Table of crystals of space group P4/m that contain iodine with maximum zone-centre phonon frequency without LO shift, minimum optical phonon frequency and lattice parameter c

We calculated the maximum zone-centre phonon frequency without LO shift, minimum optical phonon frequency and lattice parameter c of 6 crystals of space group P4/m that contain iodine. The method was PBE. The calculations ran in VASP.

```
crystal    max. phonon at Γ, no LO shift (cm⁻¹)  min. optical phonon at Γ (cm⁻¹)  c (Å)
LiAg2SbI6                                   270                           −58.48  5.574
Na2CuSbI6                                   122                           −64.25  5.877
KNa2SbI6                                    235                           −68.23  6.166
Na2LiSbI6                                   158                           −70.37  5.859
LiAu2SbI6                                   329                           −82.24  5.436
LiCu2SbI6                                   319                          −102.47  5.460
```

The lattice parameter c ranges from 5.436 Å for LiAu2SbI6 to 6.166 Å for KNa2SbI6. The lattice parameter c and the maximum zone-centre phonon frequency without LO shift tend to move in opposite directions. There may be exceptions. Compare KNa2SbI6 with Na2CuSbI6. KNa2SbI6 has a lattice parameter c of 6.166 Å, Na2CuSbI6 one of 5.877 Å. Still, KNa2SbI6 has a higher maximum zone-centre phonon frequency without LO shift, with 235 cm⁻¹ against 122 cm⁻¹. Check the phonon table for negative frequencies. Each one stands for an imaginary frequency. Their presence means that this form of the structure is not stable.